Hafnium-doped crystals: distance to the site's neighbours, change in volume per atom and maximum atomic spin moment

The table below lists the distance to the site's neighbours, change in volume per atom and maximum atomic spin moment of 8 hafnium-doped crystals, calculated with PBE in VASP 6.6.1.

```
crystal    crystal structure                      defect  mean distance to neighbours (Å)  change in volume (%)  max. spin moment of an atom (μB)
Y2TaNbO8                  C2  Hf-doped, cell of 24 atoms                           2.2381                −3.205                              0.32
TbCu4Au                F-43m  Hf-doped, cell of 24 atoms                           2.9300                −2.027                              5.78
Y3ScO6                    R3  Hf-doped, cell of 30 atoms                           2.1370                −1.056                              0.19
LaLuO3                  P3m1  Hf-doped, cell of 30 atoms                           2.0347                −0.026                              0.18
Li2NbBiO6                 R3  Hf-doped, cell of 40 atoms                           2.1039                 0.583                              0.10
ScAl3N4                   Cm  Hf-doped, cell of 32 atoms                           2.0678                 0.642                              0.20
TiCoO3                   R-3  Hf-doped, cell of 40 atoms                           2.0849                 1.561                              2.56
CrH2                fluorite  Hf-doped, cell of 24 atoms                           1.9884                 6.480                              1.47
```

The distance to the site's neighbours and the maximum atomic spin moment do not appear to be related in any clear way for these crystals. With a distance to the site's neighbours of 2.1039 Å, Hf-doped Li2NbBiO6 is very close to Hf-doped TiCoO3 (2.0849 Å), but the maximum atomic spin moment differs markedly between the two (0.10 μB against 2.56 μB). The 5 crystals that contain oxygen have a mean maximum atomic spin moment of 0.67 μB, compared with 2.48 μB for the others. Hf-doped TbCu4Au has the largest maximum atomic spin moment in the table, at 5.78 μB, whereas the smallest maximum atomic spin moment belongs to Hf-doped Li2NbBiO6, at 0.10 μB.